Exercise: comparing Young's modulus and longitudinal speed of sound across crystals of space group P4/mmm

Using vdW-DF-cx as implemented in SIESTA 5.4.2, the Young's modulus and longitudinal speed of sound were calculated for 11 crystals of space group P4/mmm. The results are shown below.

| crystal | Young's modulus (GPa) | longitudinal speed of sound (km/s) |
|---|---|---|
| TiVN2 | 464 | 9.76 |
| Sc2AlGaN4 | 378 | 9.27 |
| KLaSn2O6 | 213 | 6.52 |
| Ca2SeS | 94 | 5.74 |
| VGa | 160 | 5.72 |
| TiPbSO2 | 177 | 5.67 |
| YPbPS | 110 | 4.66 |
| Na2BrF | 43 | 4.24 |
| YPbPTe | 91 | 4.09 |
| RbSr3AsSe2 | 46 | 3.90 |
| Li2SnPb | 38 | 2.85 |

If we order the crystals by longitudinal speed of sound, the Young's modulus mostly increases along the list as well. Not every pair follows this. Although Ca2SeS has a higher longitudinal speed of sound than TiPbSO2 (5.74 km/s against 5.67 km/s), its Young's modulus is lower (94 GPa against 177 GPa). Of the crystals in the table, TiVN2 has the highest longitudinal speed of sound, 9.76 km/s, and Li2SnPb the lowest, 2.85 km/s. A mean longitudinal speed of sound of 4.32 km/s is found for the 4 crystals that contain lead, and one of 6.45 km/s for the rest.